# Crystals of space group P-4m2 that contain arsenic: mean nearest-neighbour distance, elastic constant C13 and elastic constant C11

For 13 crystals of space group P-4m2 that contain arsenic, the mean nearest-neighbour distance, elastic constant C13 and elastic constant C11 were calculated with PBEsol using VASP 6.6.1. The results are collected in the following table.

| crystal | mean nearest-neighbour distance (Å) | C13 (GPa) | C11 (GPa) |
|---|---|---|---|
| In2BiAs | 2.732 | 35.44 | 71.0 |
| LiAl3As2Se2 | 2.447 | 36.74 | 107.7 |
| Al4Bi2SbAs | 2.630 | 39.13 | 94.8 |
| Al2BiAs | 2.560 | 41.64 | 102.5 |
| AlGa3Sb2As2 | 2.542 | 43.17 | 111.0 |
| Al4Sb3As | 2.603 | 43.44 | 104.7 |
| In4SbAsP2 | 2.610 | 44.38 | 95.4 |
| GaIn2As2P | 2.515 | 48.45 | 110.8 |
| Al3CuAs2Te2 | 2.497 | 50.69 | 114.0 |
| Ga2AsP | 2.388 | 54.31 | 150.1 |
| AlGa3As2P2 | 2.399 | 55.72 | 148.1 |
| InBAs2 | 2.272 | 58.88 | 140.5 |
| AlBAs2 | 2.216 | 62.77 | 185.6 |

The mean nearest-neighbour distance and the elastic constant C11 show a broad tendency to run in opposite directions. Crystals with a larger mean nearest-neighbour distance mostly have a lower elastic constant C11. Against this tendency, AlGa3Sb2As2 has a larger mean nearest-neighbour distance than LiAl3As2Se2 (2.542 Å and 2.447 Å) but a higher elastic constant C11 (111.0 GPa and 107.7 GPa).